# Table of maximum atomic spin moment and density of states near the Fermi level for point defects in crystals that contain titanium

Below are the maximum atomic spin moment and density of states near the Fermi level of 14 point defects in crystals that contain titanium. These were computed, not measured. We used PBE as run in SIESTA 5.4.2. The geometries came from an earlier relaxation with PBEsol.

| crystal | crystal structure | defect | max. spin moment of an atom (μB) | DOS within 0.4 eV of the Fermi level (states/eV per atom) |
|---|---|---|---|---|
| TiNbCo4 | F-43m | Nb-on-Ti antisite, cell of 24 atoms | 0.09 | 1.449 |
| TiCo2Sn | Heusler | 25% Ni | 1.13 | 0.683 |
| TiAl4Ag2Mo | P4/mmm | Ta-doped, cell of 32 atoms | 1.09 | 0.631 |
| Ti2MnCo | Heusler | W-doped, cell of 32 atoms | 0.39 | 0.601 |
| BaTi2As2O | P4/mmm | Mn-doped, cell of 24 atoms | 3.02 | 0.552 |
| Ti3CrN4 | Pm-3m | 25% Cl | 2.90 | 0.528 |
| TiCrCN | R3m | 14.3% W, +2% biaxial strain in the (0001) plane | 1.99 | 0.500 |
| NaTiBrN | R3m | 14.3% S | 0.38 | 0.397 |
| ZrTi2Cr2N5 | R3m | 20% C | 2.47 | 0.375 |
| ZrTiN2 | R-3m | 25% V | 1.23 | 0.374 |
| TiVO4 | Cmmm | Cr-doped, cell of 24 atoms | 2.44 | 0.331 |
| ZrTi2CrN4 | Cm | Ru-doped, cell of 32 atoms | 2.01 | 0.317 |
| Ti3VO8 | C2/m | V-on-Ti antisite (site 1 of 2), cell of 36 atoms | 1.04 | 0.315 |
| Hf2TiVO8 | Cmm2 | V-on-Hf antisite (site 2 of 2), cell of 24 atoms | 1.11 | 0.314 |

Maximum atomic spin moment and density of states near the Fermi level showed no clear relation in this table. The mean maximum atomic spin moment was 0.54 μB for the 3 crystals that contain cobalt. It was 1.79 μB for all other crystals. Mn-doped BaTi2As2O had the largest maximum atomic spin moment in the table, 3.02 μB. The Nb-on-Ti antisite in TiNbCo4 had the smallest, 0.09 μB.